# Table of computed minimum direct gap and effective hole mass for crystals of space group R3m

We compute the minimum direct gap and effective hole mass of 16 crystals of space group R3m with PBE, using ABINIT 10.8.3, and collect the results in the table below.

```
crystal     minimum direct gap (eV)  hole mass (mₑ)
B2PN                          1.369            0.30
LuTlSeS                       2.020            0.29
Zn4SeS3                       1.444            0.36
SiSnC2                        2.094            0.39
AlGa2In2P5                    0.837            0.23
HfTiPb2O6                     2.818            0.67
TiSnPb2O6                     2.566            0.87
Al3B2As3P2                    0.621            0.28
Si4SnC5                       2.564            0.61
AlGa3As2P2                    0.953            0.16
GaBP2                         1.144            0.26
MgCdTeS                       0.762            0.27
Al5As2P3                      2.227            0.30
Ga2CS                         1.152            0.29
Al5As3P2                      2.029            0.28
Al4AsP3                       2.255            0.34
```

Of all entries, HfTiPb2O6 shows the largest minimum direct gap, at 2.818 eV, while Al3B2As3P2 shows the smallest minimum direct gap, at 0.621 eV. A larger minimum direct gap mostly goes with a larger effective hole mass in this set. Compared with Al3B2As3P2, AlGa3As2P2 has a larger minimum direct gap (0.953 eV against 0.621 eV), yet a smaller effective hole mass (0.16 mₑ against 0.28 mₑ), contrary to the trend. The 3 crystals that contain tin have a mean minimum direct gap of 2.408 eV, and the remaining ones a mean minimum direct gap of 1.510 eV.